## Calculated maximum zone-centre phonon frequency without LO shift, Young's modulus, bulk modulus and mean nearest-neighbour distance for crystals that contain platinum

The 9 crystals that contain platinum in the table below are compared by their maximum zone-centre phonon frequency without LO shift, Young's modulus, bulk modulus and mean nearest-neighbour distance. Every entry is a calculated value, obtained with PET-OMat-S as implemented in UPET.

| crystal | max. phonon at Γ, no LO shift (cm⁻¹) | Young's modulus (GPa) | bulk modulus (GPa) | mean nearest-neighbour distance (Å) |
|---|---|---|---|---|
| Ta6PdPt (P4/mmm) | 178.18 | 162.2 | 202.4 | 2.83 |
| Al3Pt5 (Cmmm) | 357.83 | 211.0 | 197.4 | 2.62 |
| Fe3Co4Pt (P4/mmm) | 292.44 | 186.7 | 190.2 | 2.45 |
| AlCoNiPt (Pmmm) | 305.53 | 194.6 | 179.6 | 2.59 |
| CoNi3Pt4Si8 (Pm) | 433.45 | 185.4 | 170.5 | 2.34 |
| Ni2PtIrSi2Ge2 (Pm) | 373.83 | 178.2 | 159.6 | 2.37 |
| Al5Cu4Pt (C2/m) | 368.98 | 159.1 | 119.1 | 2.48 |
| Li2Al4NiPt (R-3m) | 448.51 | 158.8 | 112.3 | 2.55 |
| Y2Pt2BiSb (R3m) | 190.14 | 120.8 | 94.1 | 2.86 |

A higher Young's modulus usually goes along with a higher bulk modulus, although the pattern is not strict. One departure from the rule concerns AlCoNiPt and Ta6PdPt. Although AlCoNiPt has the higher Young's modulus (194.6 GPa, compared with 162.2 GPa), its bulk modulus of 179.6 GPa is lower than the 202.4 GPa of Ta6PdPt.

A close match in Young's modulus does not guarantee a close match in bulk modulus. Ta6PdPt and Al5Cu4Pt lie at 162.2 GPa and 159.1 GPa in the one, yet at 202.4 GPa and 119.1 GPa in the other. Among these crystals, Ta6PdPt has the highest bulk modulus, at 202.4 GPa, and Y2Pt2BiSb the lowest, at 94.1 GPa.